Maximum gap near the Fermi level, distance to the site's neighbours and change in volume per atom in gallium-doped crystals

Below you find the maximum gap near the Fermi level, distance to the site's neighbours and change in volume per atom of 11 gallium-doped crystals. None of these values were measured. They were calculated with PBE in VASP.

| crystal | crystal structure | defect | max. gap near the Fermi level (eV) | mean distance to neighbours (Å) | change in volume (%) |
|---|---|---|---|---|---|
| MgZn4O5 | R3m | Ga-doped, cell of 30 atoms | 0.62 | 1.92 | 0.71 |
| Cd2HgS3 | P3m1 | Ga-doped, cell of 24 atoms | 0.45 | 2.36 | -0.81 |
| MnS | R-3m | Ga-doped, cell of 28 atoms | 0.45 | 2.60 | 0.41 |
| Be2SiGeAs4 | I-4 | Ga-doped, cell of 40 atoms | 0.57 | 2.46 | 0.36 |
| Sn2SeS3 | Ima2 | Ga-doped, cell of 24 atoms | 0.43 | 2.57 | -2.81 |
| MgZn2O3 | P3m1 | Ga-doped, cell of 36 atoms | 1.01 | 1.92 | 0.60 |
| Zn6Te5S | Cm | Ga-doped, cell of 36 atoms | 0.41 | 2.78 | 1.13 |
| ZnSiN2 | R3m | Ga-doped, cell of 28 atoms | 0.71 | 1.94 | 0.53 |
| Mg2ZnO3 | P-3m1 | Ga-doped, cell of 24 atoms | 2.38 | 2.18 | 2.05 |
| CaSnB2O6 | R-3 | Ga-doped, cell of 40 atoms | 3.66 | 2.03 | -1.11 |
| ZrSiC2 | P3m1 | Ga-doped, cell of 36 atoms | 0.74 | 2.12 | 1.05 |

Some crystals contain sulfur. There are 4 of them. On average, their distance to the site's neighbours is 2.58 Å. For the others, the average is 2.08 Å. A pattern appears when we sort by maximum gap near the Fermi level. As the maximum gap near the Fermi level becomes larger, the distance to the site's neighbours mostly becomes smaller. Some crystals may break the pattern. Take Ga-doped Mg2ZnO3 and Ga-doped MgZn4O5 as a counterexample. Their maximum gap near the Fermi level values are 2.38 eV and 0.62 eV. Their distance to the site's neighbours values are 2.18 Å and 1.92 Å. So Ga-doped Mg2ZnO3 has the larger maximum gap near the Fermi level, but its distance to the site's neighbours is larger.